Density of states near the Fermi level, distance to the site's neighbours and substitution energy in point defects in crystals that contain tantalum

I ran PBEsol calculations in VASP for 13 point defects in crystals that contain tantalum, and the table collects the resulting density of states near the Fermi level, distance to the site's neighbours and substitution energy.

\begin{tabular}{lrrrrr}
\hline
crystal & crystal structure & defect & DOS within 0.4 eV of the Fermi level (states/eV per atom) & mean distance to neighbours (Å) & substitution energy (eV) \\
\hline
TiTa3Al2C2 & P3m1 & B-doped, cell of 32 atoms & 0.326 & 2.1880 & 0.35 \\
TaNb2N3 & P-6m2 & V-doped, +1.5\% biaxial strain in the (0001) plane, cell of 24 atoms & 0.163 & 2.1965 & 0.52 \\
TaWMoN3 & P3m1 & Zr-doped, cell of 24 atoms & 0.381 & 2.2395 & -3.49 \\
HfTa4NbC6 & P2/m & B-doped, cell of 24 atoms & 0.306 & 2.2515 & 0.04 \\
HfTaNbC3 & P3m1 & Zr-doped, cell of 24 atoms & 0.278 & 2.2855 & -0.84 \\
TaNb2C3 & P2/m & Bi-doped, cell of 24 atoms & 0.325 & 2.3489 & 7.40 \\
TaNbW2C4 & P3m1 & Bi-doped, cell of 32 atoms & 0.360 & 2.4113 & 7.70 \\
TaNb2CN2 & P3m1 & Bi-doped, cell of 24 atoms & 0.401 & 2.4320 & 6.83 \\
ZrTaB4 & P6/mmm & Hf-doped, cell of 24 atoms & 0.229 & 2.5044 & 0.02 \\
TaRu3 & Cu3Au type & Mo-doped, cell of 32 atoms & 1.056 & 2.6916 & 0.66 \\
TiTaAl4 & Amm2 & Si-doped, cell of 36 atoms & 0.451 & 2.8120 & -0.03 \\
TaNb2Ru2W & P4mm & Bi-doped, cell of 24 atoms & 0.832 & 2.8228 & 2.62 \\
Ti3TaSi4 & Pmmm & Sb-doped, cell of 32 atoms & 0.596 & 2.8870 & 1.15 \\
\hline
\end{tabular}

The density of states near the Fermi level and the distance to the site's neighbours largely move in step: the higher the one, the larger the other, as a rule. The tendency does not hold for Zr-doped TaWMoN3 compared with Hf-doped ZrTaB4. Although the density of states near the Fermi level of Zr-doped TaWMoN3 is higher (0.381 states/eV per atom against 0.229 states/eV per atom), its distance to the site's neighbours, 2.2395 Å, is smaller than the 2.5044 Å of Hf-doped ZrTaB4. Likewise, B-doped TiTa3Al2C2 has a higher density of states near the Fermi level than Zr-doped HfTaNbC3 (0.326 states/eV per atom and 0.278 states/eV per atom), while the distance to the site's neighbours of B-doped TiTa3Al2C2, 2.1880 Å, is smaller than the 2.2855 Å of Zr-doped HfTaNbC3. The defects are neutral, and their energies are for atoms exchanged with the pure elements.